Using VASP with PBEsol, effective electron mass and band gap were calculated for 11 crystals of space group Pm. The table gives the results.

| crystal | electron mass (mₑ) | band gap (eV) |
|---|---|---|
| BaSnC2S2N2Cl2 | 0.9 | 2.48 |
| Sc2GaBN4 | 0.8 | 1.79 |
| Al3InS4 | 0.5 | 1.69 |
| MgSc2Al2CdO8 | 0.5 | 2.90 |
| Ca2ZrSnO6 | 0.4 | 2.63 |
| YScAlInN4 | 0.3 | 0.96 |
| Sc2ZnSnN4 | 0.2 | 0.80 |
| CaZn2CdO4 | 0.2 | 0.90 |
| AlIn3O6 | 0.2 | 0.60 |
| AlGaInP3 | 0.1 | 1.24 |
| Na2Sb2Te3Se | 0.1 | 0.66 |

In general, band gap and effective electron mass go up together here, with a few departures. AlGaInP3 and Sc2ZnSnN4 go against this: AlGaInP3 has the larger band gap (1.24 eV against 0.80 eV), yet its effective electron mass is smaller, 0.1 mₑ against 0.2 mₑ.